Table of ionisation energy and band gap for films that contain sulfur

Listed below are the calculated ionisation energy and band gap of 9 films that contain sulfur. All values come from HSE06 calculations carried out in VASP. Before these calculations, the structures were relaxed with PBEsol.

| crystal | crystal structure | film | ionisation energy (eV) | band gap (eV) |
|---|---|---|---|---|
| SnSeS(110) | I4_1md | 5.3 Å | 6.051 | 1.630 |
| NaBiS2(11-20) | – | 8 Å, Bi at the surface | 5.230 | 2.498 |
| Mg2SeS(010) | Pmmn | 21.3 Å | 5.506 | 2.825 |
| Mg5Se2S3(010) | Cm | 4.1 Å | 7.268 | 4.336 |
| CdHgTeS(11-20) | R3m | 8.7 Å | 5.865 | 1.700 |
| SnPbSeS(11-20) | R3m | 12.6 Å | 4.970 | 1.649 |
| Zn5TeSeS3(100) | Imm2 | 7.9 Å | 5.662 | 2.508 |
| Mg2SnS3(010) | Immm | 11.0 Å | 4.713 | 2.337 |
| InS(001) | Pnnm | 7.9 Å | 5.931 | 2.034 |

No clear connection between the band gap and the ionisation energy can be seen among these crystals. For the 3 crystals that contain tin, the ionisation energy averages 5.245 eV. The other crystals average 5.910 eV.